Results for single layers: ionisation energy, electron affinity and band gap

The table lists the ionisation energy, electron affinity and band gap of 10 single layers. All values were calculated with revPBE in PySCF 2.15.1. Before these calculations, all structures were relaxed with PBE.

<table>
<tr><th>crystal</th><th>ionisation energy (eV)</th><th>electron affinity (eV)</th><th>band gap (eV)</th></tr>
<tr><td>CrCl3</td><td>6.68</td><td>4.75</td><td>1.929</td></tr>
<tr><td>MoTeSe</td><td>4.92</td><td>3.75</td><td>1.169</td></tr>
<tr><td>CrI2Cl</td><td>5.87</td><td>4.55</td><td>1.314</td></tr>
<tr><td>PtS2</td><td>6.13</td><td>4.29</td><td>1.833</td></tr>
<tr><td>ZrSn3Se8</td><td>6.11</td><td>5.89</td><td>0.214</td></tr>
<tr><td>Pt3Se2S4</td><td>5.87</td><td>4.20</td><td>1.664</td></tr>
<tr><td>BiSb3Te6</td><td>4.51</td><td>3.88</td><td>0.638</td></tr>
<tr><td>ZrHf3Se8</td><td>5.71</td><td>5.05</td><td>0.657</td></tr>
<tr><td>Pt3Se4S2</td><td>5.71</td><td>4.15</td><td>1.557</td></tr>
<tr><td>WMo3S8</td><td>5.68</td><td>4.04</td><td>1.637</td></tr>
</table>

The table shows a tendency. A higher ionisation energy usually comes with a larger electron affinity. Compare PtS2 with ZrHf3Se8. PtS2 has the higher ionisation energy of the two, 6.13 eV against 5.71 eV. Its electron affinity is still smaller, 4.29 eV against 5.05 eV. This pair is an exception. ZrSn3Se8 has the largest electron affinity of the table, 5.89 eV. MoTeSe has the smallest, 3.75 eV.